### Density and mean nearest-neighbour distance in crystals of space group R-3m that contain oxygen

I calculated the density and mean nearest-neighbour distance of 12 crystals of space group R-3m that contain oxygen with PET-MAD-S 1.6+D3(BJ), using UPET, and the table lists the results. Of the quantities listed, only the mean atomic mass is not a calculated value, because it is given by the formula.

```json
[
  {"crystal": "LuTlO2", "mean atomic mass (u)": 103, "density (g/cm³)": 10.7, "mean nearest-neighbour distance (Å)": 2.40},
  {"crystal": "Tl2O", "mean atomic mass (u)": 142, "density (g/cm³)": 10.2, "mean nearest-neighbour distance (Å)": 2.53},
  {"crystal": "RbLuO2", "mean atomic mass (u)": 73, "density (g/cm³)": 7.6, "mean nearest-neighbour distance (Å)": 2.41},
  {"crystal": "BaHgO2", "mean atomic mass (u)": 92, "density (g/cm³)": 6.5, "mean nearest-neighbour distance (Å)": 2.14},
  {"crystal": "InCuO2", "mean atomic mass (u)": 53, "density (g/cm³)": 6.5, "mean nearest-neighbour distance (Å)": 1.91},
  {"crystal": "La4HfTi3O14", "mean atomic mass (u)": 50, "density (g/cm³)": 6.4, "mean nearest-neighbour distance (Å)": 2.07},
  {"crystal": "MgZnO2", "mean atomic mass (u)": 30, "density (g/cm³)": 5.4, "mean nearest-neighbour distance (Å)": 2.10},
  {"crystal": "NaCoO2", "mean atomic mass (u)": 28, "density (g/cm³)": 5.2, "mean nearest-neighbour distance (Å)": 2.02},
  {"crystal": "LiCoO2", "mean atomic mass (u)": 24, "density (g/cm³)": 5.2, "mean nearest-neighbour distance (Å)": 1.95},
  {"crystal": "KCoO2", "mean atomic mass (u)": 33, "density (g/cm³)": 5.0, "mean nearest-neighbour distance (Å)": 2.11},
  {"crystal": "LiAlO2", "mean atomic mass (u)": 16, "density (g/cm³)": 3.5, "mean nearest-neighbour distance (Å)": 1.94},
  {"crystal": "B6O", "mean atomic mass (u)": 12, "density (g/cm³)": 2.7, "mean nearest-neighbour distance (Å)": 1.57}
]
```

A larger mean nearest-neighbour distance mostly goes with a higher mean atomic mass in this table. The tendency does not hold for MgZnO2 and InCuO2: with 2.10 Å the mean nearest-neighbour distance of MgZnO2 is larger than the 1.91 Å of InCuO2, while the mean atomic mass of MgZnO2, 30 u, is lower than that of InCuO2, 53 u. The mean nearest-neighbour distance ranges from 1.57 Å for B6O to 2.53 Å for Tl2O.